This table collects calculated lattice parameter a and density for 6 crystals with the antifluorite structure, obtained with SCAN in VASP 6.6.1. The mean atomic mass is fixed by the formula of each crystal.

| crystal | a (Å) | mean atomic mass (u) | density (g/cm³) |
|---|---|---|---|
| Mg2Ge | 6.3542 | 40.4 | 3.138 |
| In2Si | 6.6930 | 85.9 | 5.709 |
| In2Ge | 6.7938 | 100.8 | 6.403 |
| In2Sn | 7.1392 | 116.1 | 6.359 |
| Na2Te | 7.2502 | 57.9 | 3.025 |
| Rb2Se | 8.0286 | 83.3 | 3.208 |

Sorting by the mean atomic mass gives no clear order in the lattice parameter a. The lattice parameter a ranges from 6.3542 Å for Mg2Ge to 8.0286 Å for Rb2Se. In the series In2Si 6.6930 Å, In2Ge 6.7938 Å, In2Sn 7.1392 Å, the lattice parameter a rises at each step down the group.